The table lists the ionisation energy, electron affinity and minimum direct gap of 14 films that contain zinc, all calculated with HSE06@PBE in GPAW 26.7.0. A prior relaxation with PBE supplies the crystal structures for these calculations.

```json
[
  {"crystal": "YZnAsO(100)", "crystal structure": "P4/nmm", "film": "5.9 Å", "ionisation energy (eV)": 3.9, "electron affinity (eV)": 3.0, "minimum direct gap (eV)": 0.98},
  {"crystal": "ZnTe(10-10)", "crystal structure": "wurtzite", "film": "15.1 Å", "ionisation energy (eV)": 5.7, "electron affinity (eV)": 3.4, "minimum direct gap (eV)": 2.29},
  {"crystal": "Zn2CdTe3(11-20)", "crystal structure": "P3m1", "film": "6.7 Å", "ionisation energy (eV)": 5.8, "electron affinity (eV)": 3.4, "minimum direct gap (eV)": 2.35},
  {"crystal": "ZnHgS2(11-20)", "crystal structure": "R3m", "film": "4.0 Å", "ionisation energy (eV)": 6.7, "electron affinity (eV)": 3.8, "minimum direct gap (eV)": 2.82},
  {"crystal": "Mg2ZnTe2S(11-20)", "crystal structure": "P3m1", "film": "6.5 Å", "ionisation energy (eV)": 6.2, "electron affinity (eV)": 3.3, "minimum direct gap (eV)": 2.86},
  {"crystal": "ZnCdSe2(11-20)", "crystal structure": "R3m", "film": "4.2 Å", "ionisation energy (eV)": 6.5, "electron affinity (eV)": 3.5, "minimum direct gap (eV)": 2.95},
  {"crystal": "Zn3HgS4(010)", "crystal structure": "Cm", "film": "5.9 Å", "ionisation energy (eV)": 6.8, "electron affinity (eV)": 3.7, "minimum direct gap (eV)": 3.09},
  {"crystal": "MgZnTe2(11-20)", "crystal structure": "P3m1", "film": "6.7 Å", "ionisation energy (eV)": 6.1, "electron affinity (eV)": 3.0, "minimum direct gap (eV)": 3.09},
  {"crystal": "Mg2ZnCdO4(11-20)", "crystal structure": "P3m1", "film": "5.1 Å", "ionisation energy (eV)": 6.8, "electron affinity (eV)": 3.8, "minimum direct gap (eV)": 3.11},
  {"crystal": "Mg2ZnO3(010)", "crystal structure": "C2/m", "film": "9.1 Å", "ionisation energy (eV)": 6.5, "electron affinity (eV)": 3.4, "minimum direct gap (eV)": 3.13},
  {"crystal": "ZnBeSe2(110)", "crystal structure": "I-42d", "film": "9.7 Å", "ionisation energy (eV)": 6.5, "electron affinity (eV)": 3.1, "minimum direct gap (eV)": 3.50},
  {"crystal": "Ca4ZnO5(110)", "crystal structure": "I4/m", "film": "21.1 Å", "ionisation energy (eV)": 4.9, "electron affinity (eV)": 1.2, "minimum direct gap (eV)": 3.75},
  {"crystal": "Zn3SO2(100)", "crystal structure": "Imm2", "film": "3.5 Å", "ionisation energy (eV)": 7.5, "electron affinity (eV)": 3.5, "minimum direct gap (eV)": 4.07},
  {"crystal": "ZnWO4(010)", "crystal structure": "P2/c", "film": "5.8 Å", "ionisation energy (eV)": 8.7, "electron affinity (eV)": 3.5, "minimum direct gap (eV)": 5.27}
]
```

At the top of the range in ionisation energy stands ZnWO4(010) with 8.7 eV. At the bottom stands YZnAsO(100) with 3.9 eV. On the whole, the electron affinity grows with the ionisation energy: where the ionisation energy is higher, the electron affinity is mostly larger too.

One exception involves ZnWO4(010) and ZnHgS2(11-20). Although ZnWO4(010) has the higher ionisation energy, with 8.7 eV against 6.7 eV, its electron affinity of 3.5 eV is smaller than that of ZnHgS2(11-20), 3.8 eV. We also find the reverse behaviour for ZnBeSe2(110) and ZnTe(10-10): the ionisation energy of ZnBeSe2(110) (6.5 eV) is higher than that of ZnTe(10-10) (5.7 eV), but the electron affinity of ZnBeSe2(110) (3.1 eV) is smaller than that of ZnTe(10-10) (3.4 eV).